Band gap, surface energy, mean nearest-neighbour distance and ionisation energy of films that contain silver

Let me start with what is in the table: 10 films that contain silver and their band gap, surface energy, mean nearest-neighbour distance and ionisation energy, each value from a VASP calculation with PBEsol.

```
crystal           crystal structure    film  band gap (eV)  surface energy (J/m²)  mean nearest-neighbour distance (Å)  ionisation energy (eV)
Cu2AgCl3(100)                 I-4m2   3.8 Å            1.2                   0.11                                 2.25                   4.880
AgSbTe2(11-20)                 R-3m   4.3 Å            0.6                   0.31                                 2.70                   4.276
LiAgCl2(11-20)                  R3m   8.0 Å            2.8                   0.14                                 2.35                   6.545
ScAgS2(11-20)                   R3m   7.4 Å            1.6                   0.57                                 2.43                   5.665
Ag2SO4(010)                    Fddd   8.5 Å            1.3                   0.25                                 1.72                   6.150
BaAgAs(11-20)              P6_3/mmc   4.6 Å            0.8                   0.76                                 2.75                   3.444
AgCl(001)                 rock salt  16.3 Å            0.8                   0.20                                 2.70                   5.363
Ga2CuAgO4(11-20)              P-6m2   4.5 Å            0.5                   1.12                                 1.87                   4.753
Ag2Se(100)               P2_12_12_1   4.5 Å            1.2                   0.34                                 2.52                   5.482
TaNbAg2O6(11-20)                R-3   5.5 Å            2.3                   0.66                                 1.93                   5.716
```

Of all the crystals here, LiAgCl2(11-20) gives the largest band gap, 2.8 eV, and Ga2CuAgO4(11-20) the smallest band gap, 0.5 eV. There's a trend here: go to a higher ionisation energy and the band gap tends to be larger too. Take Ga2CuAgO4(11-20) and BaAgAs(11-20), though. The ionisation energy of Ga2CuAgO4(11-20) is higher, 4.753 eV to 3.444 eV, but its band gap, at 0.5 eV, is smaller than the 0.8 eV of BaAgAs(11-20).